### Calculated minimum direct gaps of crystals that contain lanthanum

Collected here are the minimum direct gaps of 12 crystals that contain lanthanum, as obtained from rSCAN calculations in Quantum ESPRESSO. The crystal structures had been relaxed beforehand with r2SCAN. As for the mean atomic mass, it follows from the formula rather than from the calculations.

| crystal | mean atomic mass (u) | minimum direct gap (eV) |
|---|---|---|
| La2S3 (P-3m1) | 74.80 | 2.62 |
| La2SO2 (P-3m1) | 68.38 | 3.78 |
| La2O3 (P-3m1) | 65.16 | 4.38 |
| LaCl3 (P6_3/m) | 61.31 | 5.07 |
| KLaHfTiO6 (F-43m) | 50.04 | 2.83 |
| NaLaHfTiO6 (F-43m) | 48.43 | 2.88 |
| LiLaHfTiO6 (F-43m) | 46.82 | 2.90 |
| LaTiNO2 (Pmma) | 46.56 | 1.15 |
| LaScO3 (P3m1) | 46.37 | 4.23 |
| La2ScAlO6 (I4/m) | 44.58 | 3.92 |
| LaAlO3 (I4/mcm) | 42.78 | 4.04 |
| LaScAl2O6 (Imm2) | 33.38 | 4.26 |

Of all the entries, LaCl3 reaches the largest minimum direct gap and LaTiNO2 the smallest minimum direct gap, at 5.07 eV and 1.15 eV respectively. Here, minimum direct gap and mean atomic mass vary without any clear connection between them. The minimum direct gap decreases steadily through LiLaHfTiO6 2.90 eV, NaLaHfTiO6 2.88 eV, KLaHfTiO6 2.83 eV, where a single element descends its group. Averaged over the 4 crystals that contain titanium, the minimum direct gap is 2.44 eV. For the remaining crystals the mean is 4.04 eV.